## Worked example: density, mean nearest-neighbour distance and formation energy for crystals that contain tantalum

The density, mean nearest-neighbour distance and formation energy of 17 crystals that contain tantalum are given below. These values come from calculations with PBEsol in VASP 6.6.1.

| crystal | structure | density (g/cm³) | mean nearest-neighbour distance (Å) | formation energy (eV/atom) |
|---|---|---|---|---|
| Li16Ta2N8O | R-3 | 3.9 | 2.00 | -1.0016 |
| K3TaNb2O9 | Cmmm | 5.5 | 2.16 | -2.6809 |
| TaNb3Al8 | Cm | 5.9 | 2.69 | -0.3130 |
| ZrTaSi4 | P2 | 7.0 | 2.60 | -0.6161 |
| Ti2TaAlC2 | P6_3/mmc | 7.1 | 2.23 | -0.8121 |
| Zr2TaGeO8 | P-4m2 | 7.2 | 2.01 | -2.7542 |
| Zr2TaGe2C | P3m1 | 7.6 | 2.36 | 0.1271 |
| HfTaSi4 | P2/c | 8.7 | 2.56 | -0.5858 |
| LuTaO4 | Immm | 9.1 | 2.00 | -3.2398 |
| ZrHf2TaSi4 | Pmmm | 9.2 | 2.67 | -0.4873 |
| TaNbSb2 | Imm2 | 10.4 | 2.77 | -0.1087 |
| Ta2NbCo9 | R3m | 11.8 | 2.46 | -0.2606 |
| TaNbMo2 | P2/m | 11.8 | 2.74 | -0.0950 |
| Ta3Nb2C5 | R-3m | 11.9 | 2.22 | -0.6623 |
| Ta3NbC2 | C2/m | 13.4 | 2.18 | -0.6327 |
| Ta3CN2 | P-3m1 | 14.8 | 2.22 | -0.8381 |
| TaRuW2 | F-43m | 17.3 | 2.73 | -0.0334 |

The formation energy and the mean nearest-neighbour distance go roughly hand in hand here. A higher formation energy generally comes with a larger mean nearest-neighbour distance. Zr2TaGe2C and TaNb3Al8 run against this tendency. Although Zr2TaGe2C has the higher formation energy (0.1271 eV/atom, compared with -0.3130 eV/atom for TaNb3Al8), its mean nearest-neighbour distance of 2.36 Å is smaller than the 2.69 Å of TaNb3Al8.